Crystals that contain nickel, with calculated mean nearest-neighbour distance, density and maximum atomic spin moment

The mean nearest-neighbour distance, density and maximum atomic spin moment listed here for 18 crystals that contain nickel are calculated values. We obtained them with PBEsol in the unnamed code. Unlike the other columns, the mean atomic mass does not come from the calculations but from the formula of each crystal.

```
crystal      structure  mean nearest-neighbour distance (Å)  density (g/cm³)  mean atomic mass (u)  max. spin moment of an atom (μB)
NiPt3             C2/c                                 2.66            19.02                 161.0                              0.83
CoNiPt2         P4/mmm                                 2.61            16.32                 126.9                              1.92
Ni3Au2            R-3m                                 2.55            14.17                 114.0                              0.64
Co3Ni3Pt2         C2/m                                 2.54            13.08                  92.9                              1.73
Co5NiPt2          Immm                                 2.54            13.08                  92.9                              1.83
MnFe3Ni2Pt2       Pmmm                                 2.54            12.25                  91.3                              3.00
Fe4CoNi2Pt      P4/mmm                                 2.48            10.77                  74.3                              2.61
Fe4Co6NiPt        Fmm2                                 2.45            10.31                  69.2                              2.57
Fe3Ni8Au          Pmmm                                 2.46            10.28                  69.5                              2.91
Fe3Co3Ni2Pd       P31m                                 2.48             9.34                  63.1                              2.51
FeNiCu            P3m1                                 2.46             9.01                  59.4                              2.41
MnFe2Ni9         P-3m1                                 2.46             9.00                  57.9                              3.08
Fe5CoNi2          Cmm2                                 2.41             8.72                  56.9                              2.54
Al2FeNi5        I4/mmm                                 2.49             7.56                  50.4                              2.44
MnAl3Ni4         Im-3m                                 2.48             6.59                  46.3                              3.08
TiNi4GeO8        F-43m                                 1.88             5.75                  34.5                              1.51
BaNi4O8           R-3m                                 1.95             4.84                  38.5                              0.72
Mg2NiO3           Immm                                 2.08             4.70                  25.9                              1.45
```

As a rule, the mean atomic mass is higher where the mean nearest-neighbour distance is larger. This is a tendency, not a strict law. Compare Al2FeNi5 with Fe4Co6NiPt. Although Al2FeNi5 has the larger mean nearest-neighbour distance (2.49 Å, against 2.45 Å), its mean atomic mass of 50.4 u is lower than the 69.2 u of Fe4Co6NiPt. The mean nearest-neighbour distance ranges from 1.88 Å for TiNi4GeO8 to 2.66 Å for NiPt3.